For 16 crystals that contain selenium, the elastic constant C13 and Young's modulus were calculated with MACE-MPA-0 in MACE 0.3.16, and the results are collected below.

| crystal | structure | C13 (GPa) | Young's modulus (GPa) |
|---|---|---|---|
| Mg2BeSeS2 | P3m1 | 36.8 | 40.84 |
| AgSnTeSe | R3m | 37.1 | 44.23 |
| Mg4Te3Se | P-4m2 | 33.3 | 36.19 |
| Cd2Hg2SeS3 | P3m1 | 32.2 | 36.80 |
| MgCu2SiSe4 | P-3m1 | 37.2 | 34.01 |
| Mn2TeSe | P3m1 | 27.2 | 36.81 |
| Ge3SnTeSe3 | P4/mmm | 12.3 | 71.11 |
| CsAu3Se2 | P-3m1 | 5.8 | 8.05 |
| Mg3Cu5SeS7 | P3m1 | 41.8 | 45.81 |
| Zn5TeSe2S2 | R3m | 32.0 | 62.07 |
| Mg6TeSeS4 | R3 | 30.7 | 40.06 |
| SiSnSe4 | I-4 | 14.2 | 23.59 |
| InPbSe2 | P4/mmm | 25.4 | 48.22 |
| Mg3Te2Se | I-4m2 | 33.8 | 37.46 |
| Cd2Hg2SeS3 | R3m | 31.3 | 39.03 |
| In3AgSb2Se2 | P-4m2 | 35.1 | 37.02 |

Among these crystals, CsAu3Se2 has the lowest Young's modulus, 8.05 GPa, and Ge3SnTeSe3 the highest, 71.11 GPa. Knowing the elastic constant C13 of one of these crystals tells us little about its Young's modulus. Cd2Hg2SeS3 (P3m1) and Zn5TeSe2S2 have nearly the same elastic constant C13, 32.2 GPa and 32.0 GPa, but clearly different Young's moduli, 36.80 GPa and 62.07 GPa.